For 14 crystals that contain aluminium we have calculated the minimum optical phonon frequency, mean nearest-neighbour distance and maximum zone-centre phonon frequency without LO shift with PET-MAD-S 1.6, and the runs were done in UPET 0.3.1. The results are tabulated below.

```
crystal      structure  min. optical phonon at Γ (cm⁻¹)  mean nearest-neighbour distance (Å)  max. phonon at Γ, no LO shift (cm⁻¹)
AlAgMo2O8         P2/c                               60                                 1.85                                906.81
Al6SbN5           P3m1                               38                                 1.96                                827.39
La2ScAlO6       P4/mmm                              −73                                 2.07                                733.88
AlIn2SbN2         Imm2                               56                                 2.17                                626.76
Al2InBP4           R3m                               59                                 2.25                                713.28
Al2Cu2TeS3          C2                               66                                 2.32                                419.36
Nb4AlSiN2        P-6m2                               90                                 2.34                                526.33
AlAgSeS     I2_12_12_1                               13                                 2.38                                418.89
Al3Ga2As5        I-4m2                               63                                 2.46                                393.32
Al3W            I4/mmm                              187                                 2.68                                390.17
Zn2AlAg          F-43m                               93                                 2.72                                213.17
Al3InSe4         Pm-3m                               53                                 2.77                                190.30
Li3Al2Bi2         C2/m                               15                                 2.81                                386.66
TiNbAl2           P3m1                              −37                                 2.82                                375.32
```

The highest maximum zone-centre phonon frequency without LO shift in the table belongs to AlAgMo2O8 (906.81 cm⁻¹), and the lowest to Al3InSe4 (190.30 cm⁻¹). On the whole, crystals with a higher maximum zone-centre phonon frequency without LO shift have a smaller mean nearest-neighbour distance. The tendency is not without exceptions.

Compare Li3Al2Bi2 and Zn2AlAg. Although Li3Al2Bi2 has the higher maximum zone-centre phonon frequency without LO shift (386.66 cm⁻¹, with 213.17 cm⁻¹ for Zn2AlAg), its mean nearest-neighbour distance is larger, at 2.81 Å against 2.72 Å. Averaged over the 3 crystals that contain nitrogen, the maximum zone-centre phonon frequency without LO shift is 660.16 cm⁻¹. For the remainder the average is 467.38 cm⁻¹. Where the table gives a phonon frequency below zero, read it as imaginary: the structure is not stable in this form.